### On the minimum direct gap and mean nearest-neighbour distance of crystals that contain lead

Calculations with r2SCAN+rVV10+SOC in the unnamed plane-wave code provide the minimum direct gap and mean nearest-neighbour distance of 10 crystals that contain lead, which are set out in the table below. The mean atomic mass listed in the table is not a result of the calculations but follows directly from the chemical formula.

```json
[
  {"crystal": "PbH9C3Cl", "structure": "P2_1/m", "minimum direct gap (eV)": 4.096, "mean nearest-neighbour distance (Å)": 1.280, "mean atomic mass (u)": 21},
  {"crystal": "PbTiO3", "structure": "P4mm", "minimum direct gap (eV)": 2.662, "mean nearest-neighbour distance (Å)": 1.989, "mean atomic mass (u)": 61},
  {"crystal": "PbSb2O6", "structure": "P-31m", "minimum direct gap (eV)": 2.817, "mean nearest-neighbour distance (Å)": 2.057, "mean atomic mass (u)": 61},
  {"crystal": "ZnPbS2", "structure": "P-6m2", "minimum direct gap (eV)": 0.766, "mean nearest-neighbour distance (Å)": 2.452, "mean atomic mass (u)": 84},
  {"crystal": "Zn4PbSe5", "structure": "R3m", "minimum direct gap (eV)": 1.234, "mean nearest-neighbour distance (Å)": 2.486, "mean atomic mass (u)": 86},
  {"crystal": "CdPbPF", "structure": "P4/nmm", "minimum direct gap (eV)": 1.149, "mean nearest-neighbour distance (Å)": 2.613, "mean atomic mass (u)": 92},
  {"crystal": "Zn4PbTe5", "structure": "R3m", "minimum direct gap (eV)": 1.085, "mean nearest-neighbour distance (Å)": 2.678, "mean atomic mass (u)": 111},
  {"crystal": "ZnPbTeSe", "structure": "R3m", "minimum direct gap (eV)": 0.898, "mean nearest-neighbour distance (Å)": 2.684, "mean atomic mass (u)": 120},
  {"crystal": "PbSe", "structure": "Cmcm", "minimum direct gap (eV)": 0.855, "mean nearest-neighbour distance (Å)": 2.793, "mean atomic mass (u)": 143},
  {"crystal": "PbBi2Te2S2", "structure": "R-3m", "minimum direct gap (eV)": 0.179, "mean nearest-neighbour distance (Å)": 3.002, "mean atomic mass (u)": 135}
]
```

As a rough tendency, rather than a strict rule, the mean nearest-neighbour distance is larger for those crystals whose mean atomic mass is higher. PbSe runs against this tendency: its mean atomic mass of 143 u is higher than that of PbBi2Te2S2 (135 u), yet its mean nearest-neighbour distance, 2.793 Å, is smaller than the 3.002 Å found for PbBi2Te2S2. Of all the crystals listed, PbBi2Te2S2 shows the largest mean nearest-neighbour distance (3.002 Å), while the smallest mean nearest-neighbour distance belongs to PbH9C3Cl (1.280 Å).